Below are formation energy, volume per atom and density of 6 crystals that contain silicon. The values come from PBEsol calculations run in VASP. The mean atomic mass column comes from the chemical formula, not from the calculations. Calculations like these say nothing about synthesis. Some of the crystals listed exist only on paper.

| crystal | structure | mean atomic mass (u) | formation energy (eV/atom) | volume per atom (Å³) | density (g/cm³) |
|---|---|---|---|---|---|
| Si3Ge4Pb | P-4m2 | 72.7 | 0.1361 | 23.4 | 5.160 |
| Si8Ge5C | R3m | 42.8 | 0.1924 | 19.6 | 3.638 |
| Zn3PtSiS2 | R-3m | 69.1 | 0.1169 | 16.8 | 6.832 |
| TaNb2Co3SiGe2 | Amm2 | 79.7 | -0.5360 | 13.5 | 9.779 |
| CrSi | P2_13 | 40.0 | -0.3680 | 11.8 | 5.657 |
| Mn2GaCo4Si | P4/nmm | 55.4 | -0.3792 | 10.9 | 8.408 |

Si3Ge4Pb has the largest volume per atom, 23.4 Å³. Mn2GaCo4Si has the smallest, 10.9 Å³. Formation energy and volume per atom tend to rise together: where formation energy is higher, volume per atom is usually larger. An exception: Si8Ge5C has a higher formation energy than Si3Ge4Pb (0.1924 eV/atom, 0.1361 eV/atom), while its volume per atom of 19.6 Å³ is smaller than the 23.4 Å³ of Si3Ge4Pb. The 3 crystals that contain germanium have a mean volume per atom of 18.8 Å³. The others average 13.2 Å³.